For 6 crystals that contain barium, the density of states near the Fermi level, band gap and density were calculated with r2SCAN using GPAW 26.7.0, and the results are collected in the following table.

```
crystal     structure  DOS within 0.2 eV of the Fermi level (states/eV per atom)  band gap (eV)  density (g/cm³)
Ba3Sb           Fm-3m                                                        1.4           0.00              5.3
Ba4BiSb          I4mm                                                        0.5           0.00              5.4
BaC2           P6/mmm                                                        0.3           0.00              7.0
BaTaAsO2       P4/mmm                                                        0.2           0.00              7.8
BaCaPd4Bi4     I4/mmm                                                        0.4           0.00              8.9
BaIr2B2        I4/mmm                                                        0.2           0.00             10.1
```

With 10.1 g/cm³, BaIr2B2 shows the highest density of the set, whereas Ba3Sb, at 5.3 g/cm³, shows the lowest density. In most cases, a crystal with a higher density has a lower density of states near the Fermi level. An exception to the tendency is found in BaCaPd4Bi4 and BaC2, where the density is higher for BaCaPd4Bi4 (8.9 g/cm³ versus 7.0 g/cm³) while the density of states near the Fermi level of BaCaPd4Bi4 is higher (0.4 states/eV per atom versus 0.3 states/eV per atom). For Ba3Sb, the density is 5.3 g/cm³ and the density of states near the Fermi level is 1.4 states/eV per atom. For Ba4BiSb, the density is nearly the same at 5.4 g/cm³, while the density of states near the Fermi level is clearly different at 0.5 states/eV per atom.